# Films with (110) faces: calculated minimum direct gap and surface energy

Using the unnamed code with r2SCAN+rVV10, I obtained minimum direct gap and surface energy for 15 films with (110) faces. These are listed in the table.

| crystal | crystal structure | film | minimum direct gap (eV) | surface energy (J/m²) |
|---|---|---|---|---|
| PbSe(110) | rock salt | 11.0 Å | 0.3 | 0.63 |
| PbTe(110) | rock salt | 13.5 Å | 1.1 | 0.44 |
| Cu4SeO(110) | P-43m | 6.6 Å | 1.1 | 0.60 |
| YScInN3(110) | I4mm | 7.0 Å | 1.2 | 1.24 |
| HgZnTe2(110) | I-42d | 11.1 Å | 1.3 | 0.35 |
| ScN(110) | zinc blende | 5.1 Å | 1.8 | 1.90 |
| TiO2(110) | I4_1/amd | 4.0 Å | 2.3 | 1.88 |
| Ba2YNbO6(110) | Fm-3m | 6.0 Å | 2.7 | 1.52 |
| BeO(110) | P4_2/mnm | 11.4 Å | 2.7 | 4.24 |
| Ti3Pb2O8(110) | C2/m | 5.3 Å | 3.1 | 0.83 |
| AlN(110) | zinc blende | 18.6 Å | 3.5 | 2.72 |
| SiGeO4(110) | I4_1md | 8.6 Å | 3.8 | 1.47 |
| YTaO4(110) | C2/c | 14.2 Å | 4.5 | 1.45 |
| YPO4(110) | I4_1/amd | 4.9 Å | 5.0 | 1.21 |
| Cs2SiF6(110) | Fm-3m | 9.4 Å | 7.4 | 0.26 |

The surface energy and the minimum direct gap do not appear to be related in any clear way here. The 3 crystals that contain lead have a mean surface energy of 0.63 J/m². The others have a mean of 1.57 J/m². Of all the crystals, BeO(110) has the highest surface energy, at 4.24 J/m², and Cs2SiF6(110) has the lowest, at 0.26 J/m².